Overview of mean nearest-neighbour distance and density of states near the Fermi level in crystals that contain tantalum

The mean nearest-neighbour distance and density of states near the Fermi level shown here for 18 crystals that contain tantalum come from PBE calculations run in GPAW.

| crystal | mean nearest-neighbour distance (Å) | DOS within 0.2 eV of the Fermi level (states/eV per atom) |
|---|---|---|
| TiTa3C4 (Pm-3m) | 2.224 | 0.30 |
| Ta2NbV2C5 (Imm2) | 2.147 | 0.46 |
| Ta5WN3 (Cm) | 2.134 | 0.46 |
| Ta2NbC3 (P-3m1) | 2.232 | 0.31 |
| TaC (P6_3mc) | 2.090 | 0.36 |
| TiTaNbC3 (I4mm) | 2.181 | 0.34 |
| MgTaOs2C4 (P4mm) | 1.764 | 0.30 |
| Ta2S5 (I4/mmm) | 2.334 | 0.44 |
| Ta3S4 (C2/m) | 2.483 | 0.42 |
| TaN (wurtzite) | 1.981 | 0.21 |
| TaPd3 (I4/mmm) | 2.776 | 0.38 |
| ZrTa2C3 (P-3m1) | 2.258 | 0.30 |
| TaVC (P3m1) | 2.100 | 0.39 |
| ZrTaGe2 (Immm) | 2.694 | 0.46 |
| TaVSiC (R3m) | 2.230 | 0.90 |
| TaIrSi2 (Pmn2_1) | 2.545 | 0.40 |
| Ta4CN3 (Pm-3m) | 2.217 | 0.43 |
| TaVTe8 (P422) | 2.840 | 0.31 |

Density of states near the Fermi level shows no clear dependence on mean nearest-neighbour distance here. The mean nearest-neighbour distance of TiTa3C4 is 2.224 Å, close to the 2.230 Å of TaVSiC, yet the density of states near the Fermi level is 0.30 states/eV per atom against 0.90 states/eV per atom.